The maximum atomic spin moment and density of states near the Fermi level of 6 crystals of space group Pm were obtained from LDA calculations run in GPAW 26.7.0, and the results are tabulated here. Before these calculations, all structures had been relaxed with PBEsol.

```json
[
  {"crystal": "MnFe3NiPt", "max. spin moment of an atom (μB)": 2.34, "DOS within 0.2 eV of the Fermi level (states/eV per atom)": 1.392},
  {"crystal": "MnFe3NiPd", "max. spin moment of an atom (μB)": 2.34, "DOS within 0.2 eV of the Fermi level (states/eV per atom)": 1.379},
  {"crystal": "Fe3Co4Pd", "max. spin moment of an atom (μB)": 2.58, "DOS within 0.2 eV of the Fermi level (states/eV per atom)": 0.952},
  {"crystal": "Co3Pd3Si2Ge", "max. spin moment of an atom (μB)": 0.84, "DOS within 0.2 eV of the Fermi level (states/eV per atom)": 0.852},
  {"crystal": "VNi2PtSi4", "max. spin moment of an atom (μB)": 0.00, "DOS within 0.2 eV of the Fermi level (states/eV per atom)": 0.605},
  {"crystal": "Co3IrSi4", "max. spin moment of an atom (μB)": 0.15, "DOS within 0.2 eV of the Fermi level (states/eV per atom)": 0.472}
]
```

- Of the crystals in the table, MnFe3NiPt had the highest density of states near the Fermi level, at 1.392 states/eV per atom, and Co3IrSi4 the lowest, at 0.472 states/eV per atom.
- Crystals with a larger maximum atomic spin moment mostly had a higher density of states near the Fermi level as well.
- One counterexample was Fe3Co4Pd, whose maximum atomic spin moment of 2.58 μB was larger than that of MnFe3NiPt, at 2.34 μB. Its density of states near the Fermi level, 0.952 states/eV per atom, was nevertheless lower than the 1.392 states/eV per atom found for MnFe3NiPt.
- Averaged over the 3 crystals that contain iron, the density of states near the Fermi level was 1.241 states/eV per atom. For the rest it was 0.643 states/eV per atom.